## Comparing maximum gap near the Fermi level and maximum atomic spin moment among point defects in crystals that contain antimony

The following table gives calculated values for the maximum gap near the Fermi level and maximum atomic spin moment of 11 point defects in crystals that contain antimony. The calculations were carried out in the unnamed code with r2SCAN.

```
crystal	crystal structure	defect	max. gap near the Fermi level (eV)	max. spin moment of an atom (μB)
Al8SbAs7	C2	3.57% Sn	1.01	0.109
InSb	zinc blende	12.5% Gd	0.20	7.111
Sb2Se3	–	12.5% Ge, sheet	0.56	0.174
GaAlSb2	I-42d	Ti-doped, cell of 40 atoms	0.45	0.940
Al2SbAs	P3m1	As-on-Al antisite (site 6 of 6), cell of 48 atoms	0.24	0.000
Ag10SbPS8	Cm	Cu interstitial, cell of 41 atoms	0.50	0.127
Ti2GaPt2Sb	I-42d	V-doped, cell of 24 atoms	0.33	1.581
GaSb	zinc blende	Mn-doped, cell of 32 atoms	0.30	4.224
Mg2InSbN4	Pmn2_1	Na-doped, cell of 64 atoms	1.08	0.580
SrCaSb	I4/mmm	Pb-doped, cell of 30 atoms	0.21	0.030
InBi2SbTe4S2	–	Mg-doped, sheet, cell of 20 atoms	1.06	0.105
```

The maximum gap near the Fermi level ranges from 0.20 eV for InSb with 12.5% Gd to 1.08 eV for Na-doped Mg2InSbN4. In this table, maximum gap near the Fermi level and maximum atomic spin moment show no clear relation to each other. The 3 crystals that contain indium have a mean maximum gap near the Fermi level of 0.78 eV, while the others have a mean of 0.45 eV.